**Shear modulus, Debye temperature and volume per atom across crystals of four elements**

The table lists shear modulus, Debye temperature and volume per atom for 10 crystals of four elements, calculated at the PBEsol level with VASP.

```
crystal     structure  shear modulus (GPa)  elastic Debye temperature (K)  volume per atom (Å³)
BaHf2SnO6        Pmm2                 74.2                          410.1                14.137
Sc2AlGaO6       P-6m2                 94.8                          700.8                10.672
ScAl2GaO6       P-3m1                103.2                          746.6                 9.975
ZrHfTi2N4        Pmm2                156.5                          654.7                10.467
LiCSN          P6_3mc                  5.0                          238.2                20.306
Ga6Sb2AsP3       P3m1                 40.5                          331.5                23.230
Li2ZnCdAs2      P-4m2                 37.3                          337.1                18.568
Cd2SnSe2S        I4mm                 25.9                          235.5                22.836
KSr2AsCl2       P-6m2                 13.2                          214.2                30.865
CaY2TeSe3          Pm                 27.4                          257.2                28.975
```

Debye temperature and volume per atom tend to move in opposite directions across the table. Counter to this, the volume per atom of Ga6Sb2AsP3 (23.230 Å³) is larger than that of LiCSN (20.306 Å³), although Ga6Sb2AsP3 has the higher Debye temperature (331.5 K against 238.2 K). The 3 crystals that contain oxygen have a mean volume per atom of 11.595 Å³, against 22.178 Å³ for the rest. The volume per atom is largest for KSr2AsCl2, at 30.865 Å³, and smallest for ScAl2GaO6, at 9.975 Å³.